# Crystals of two elements: density, net spin moment per atom and mean nearest-neighbour distance

Calculations with r2SCAN in GPAW 26.7.0 give the density, net spin moment per atom and mean nearest-neighbour distance of the 9 crystals of two elements listed here. The column for mean atomic mass is derived from the formula rather than from the calculations.

| crystal | mean atomic mass (u) | density (g/cm³) | net moment per atom (μB) | mean nearest-neighbour distance (Å) |
|---|---|---|---|---|
| CeB6 (Pm-3m) | 29 | 4.89 | 0.1 | 1.8351 |
| MoO2 (rutile) | 43 | 6.22 | 0.7 | 1.9954 |
| TiN (WC type) | 31 | 5.23 | 0.4 | 2.1510 |
| Co12W (Im-3) | 69 | 9.81 | 1.5 | 2.4037 |
| Cu2Ru (antifluorite) | 76 | 8.17 | 0.6 | 2.4692 |
| ZnCo (CsCl type) | 62 | 8.79 | 0.6 | 2.4801 |
| Co5Pd (P-3m1) | 67 | 9.46 | 1.6 | 2.4857 |
| MnSe (wurtzite) | 67 | 4.27 | 2.5 | 2.5658 |
| Mn3Sn (Fm-3m) | 71 | 7.24 | 2.7 | 2.7636 |

Of the crystals in the table, Mn3Sn has the largest net spin moment per atom at 2.7 μB, and CeB6 has the smallest, at 0.1 μB. Crystals with a larger net spin moment per atom tend to have a larger mean nearest-neighbour distance as well. The trend does not hold everywhere. Compared with ZnCo, Co12W has a larger net spin moment per atom (1.5 μB against 0.6 μB), but its mean nearest-neighbour distance is smaller (2.4037 Å against 2.4801 Å).